## Films that contain manganese: ionisation energy, net spin moment per atom and electron affinity

Calculated ionisation energy, net spin moment per atom and electron affinity of 8 films that contain manganese. Method PBEsol, program VASP.

```
crystal          crystal structure    film  ionisation energy (eV)  net moment per atom (μB)  electron affinity (eV)
MnTe(11-20)               wurtzite   4.4 Å                     4.8                       2.5                   4.431
MnF2(001)                   rutile   5.0 Å                     4.6                       1.7                   3.082
MnCdTeSe(11-20)                R3m   6.5 Å                     4.6                       1.2                   4.548
MnHgTe2(11-20)                 R3m   4.5 Å                     4.5                       1.2                   4.400
MnWO4(001)                    P2/c  10.0 Å                     5.3                       0.8                   4.450
CaMnO3(100)                   Pnma   5.3 Å                     5.1                       0.6                   4.282
CsKMnH6(110)                 F-43m   6.0 Å                     5.0                       0.3                   2.723
Ca2Ti2MnO8(110)               C2/m  10.4 Å                     5.4                       0.2                   3.647
```

- Net spin moment per atom ranges from 0.2 μB for Ca2Ti2MnO8(110) to 2.5 μB for MnTe(11-20).
- Where net spin moment per atom is larger, ionisation energy is mostly lower.
- MnTe(11-20) and MnHgTe2(11-20) go against this. MnTe(11-20) has the larger net spin moment per atom (2.5 μB against 1.2 μB) but a higher ionisation energy (4.8 eV against 4.5 eV).